For 12 crystals that contain tin I calculated the maximum atomic spin moments with r2SCAN, running the calculations in VASP. The table lists the results. All structures come from an earlier relaxation with PBE+U, and I used them as they were. The column with the mean atomic mass comes from the formulas, not from the calculations.

| crystal | structure | max. spin moment of an atom (μB) | mean atomic mass (u) |
|---|---|---|---|
| Rb2Mn3SnF12 | R-3m | 4.6 | 38 |
| MnCu2SnO4 | Pmn2_1 | 4.4 | 46 |
| Cs2Ni3SnF12 | R-3m | 1.8 | 44 |
| Fe2SnBi3O8 | Ama2 | 4.0 | 70 |
| VSnOF5 | C2/m | 1.0 | 35 |
| CrTlSnF7 | Cmcm | 3.7 | 51 |
| Ni3Sn4PbO12 | Im-3 | 1.7 | 53 |
| MnAg2Sn2F14 | C2/m | 4.4 | 41 |
| Ni4GeSnO8 | F-43m | 1.7 | 40 |
| V6SnPb2O18 | R3m | 0.0 | 42 |
| KCo2SnF9 | C2/c | 3.2 | 34 |
| CrAgSnO4 | Imma | 2.9 | 49 |

The maximum atomic spin moment ranges from 0.0 μB for V6SnPb2O18 up to 4.6 μB for Rb2Mn3SnF12. The maximum atomic spin moment and the mean atomic mass appear unrelated in this set of crystals. I split the table into the 3 crystals that contain manganese and the others. The mean maximum atomic spin moment is 4.5 μB for the first group and 2.2 μB for the second.